The table lists minimum direct gap and mean nearest-neighbour distance for 10 crystals that contain silver, calculated at the vdW-DF3-opt1 level with Quantum ESPRESSO. The column of mean atomic mass follows directly from each formula.

```json
[
  {"crystal": "LiAgB2Te4", "structure": "I-4", "mean atomic mass (u)": 81, "minimum direct gap (eV)": 1.50, "mean nearest-neighbour distance (Å)": 2.3969},
  {"crystal": "MgAg2GeSe4", "structure": "I-4", "mean atomic mass (u)": 79, "minimum direct gap (eV)": 0.42, "mean nearest-neighbour distance (Å)": 2.4641},
  {"crystal": "CdCuAgSiSe4", "structure": "I-4", "mean atomic mass (u)": 78, "minimum direct gap (eV)": 0.18, "mean nearest-neighbour distance (Å)": 2.4054},
  {"crystal": "LiCdAgSiSe4", "structure": "I-4", "mean atomic mass (u)": 71, "minimum direct gap (eV)": 1.17, "mean nearest-neighbour distance (Å)": 2.4084},
  {"crystal": "AgGaS2", "structure": "P3m1", "mean atomic mass (u)": 60, "minimum direct gap (eV)": 1.01, "mean nearest-neighbour distance (Å)": 2.4375},
  {"crystal": "AgGaS2", "structure": "R3m", "mean atomic mass (u)": 60, "minimum direct gap (eV)": 0.71, "mean nearest-neighbour distance (Å)": 2.4274},
  {"crystal": "Li2AgPSe4", "structure": "I-42m", "mean atomic mass (u)": 59, "minimum direct gap (eV)": 1.49, "mean nearest-neighbour distance (Å)": 2.3526},
  {"crystal": "LiAgB2Se4", "structure": "I-4", "mean atomic mass (u)": 57, "minimum direct gap (eV)": 2.17, "mean nearest-neighbour distance (Å)": 2.1966},
  {"crystal": "LiAgB2S4", "structure": "I-4", "mean atomic mass (u)": 33, "minimum direct gap (eV)": 2.46, "mean nearest-neighbour distance (Å)": 2.0738},
  {"crystal": "LiAgB2O4", "structure": "I-4", "mean atomic mass (u)": 25, "minimum direct gap (eV)": 3.42, "mean nearest-neighbour distance (Å)": 1.6754}
]
```

LiAgB2O4 has the largest minimum direct gap (3.42 eV), CdCuAgSiSe4 the smallest (0.18 eV). A larger minimum direct gap tends to go with a smaller mean nearest-neighbour distance. Compared with CdCuAgSiSe4, AgGaS2 (P3m1) has a larger minimum direct gap, 1.01 eV against 0.18 eV, but a larger mean nearest-neighbour distance, 2.4375 Å against 2.4054 Å. The 4 crystals that contain boron have a mean minimum direct gap of 2.39 eV, against 0.83 eV for the rest.

These calculations leave open whether all crystals can be made, and some are known only on paper.